**Computed maximum gap near the Fermi level and maximum atomic spin moment: point defects in crystals that contain calcium**

In this example we computed the maximum gap near the Fermi level and maximum atomic spin moment of 14 point defects in crystals that contain calcium. Every calculation used r2SCAN and was run in VASP 6.6.1. The structures used here came from an earlier relaxation with PBE.

| crystal | crystal structure | defect | max. gap near the Fermi level (eV) | max. spin moment of an atom (μB) |
|---|---|---|---|---|
| CaH2O2 | – | Ca vacancy, sheet, cell of 34 atoms | 4.5 | 0.26 |
| Ca3PbF8 | Pm-3m | F vacancy, cell of 23 atoms | 3.6 | 0.41 |
| Ca2WMoO8 | I-4 | Y-doped, cell of 24 atoms | 3.6 | 0.37 |
| Rb2CaSnCl6 | R3 | Rb vacancy (site 1 of 2), cell of 29 atoms | 3.2 | 0.32 |
| CaV2O6 | C2/m | 25% Mo | 2.6 | 0.40 |
| Sr2CaO3 | P-3m1 | N-doped, −2.4% biaxial strain in the (0001) plane, cell of 24 atoms | 2.6 | 0.57 |
| CaCuF4 | I4/mcm | H interstitial, cell of 25 atoms | 2.4 | 0.70 |
| CaPtB2O6 | R-3 | Sb-doped, cell of 40 atoms | 2.3 | 0.20 |
| CaCu2O2 | I4_1/amd | 25% N | 1.3 | 0.19 |
| Ba2CaMoO6 | I4/m | Mo vacancy, cell of 39 atoms | 1.1 | 0.83 |
| CaPtO3 | Cmcm | Ca-on-Pt antisite, cell of 30 atoms | 1.1 | 0.29 |
| CaMgC4 | Cm | C vacancy (site 4 of 4), cell of 23 atoms | 0.9 | 0.76 |
| CaLi3MnN3 | R-3 | Sb-doped, cell of 32 atoms | 0.5 | 2.88 |
| CaPdBr6 | R-3 | Ag-doped, cell of 32 atoms | 0.5 | 0.25 |

We looked for a trend between the maximum atomic spin moment and the maximum gap near the Fermi level and did not find one in this table. The largest maximum atomic spin moment in the table belonged to Sb-doped CaLi3MnN3, with 2.88 μB, and the smallest to CaCu2O2 with 25% N, with 0.19 μB.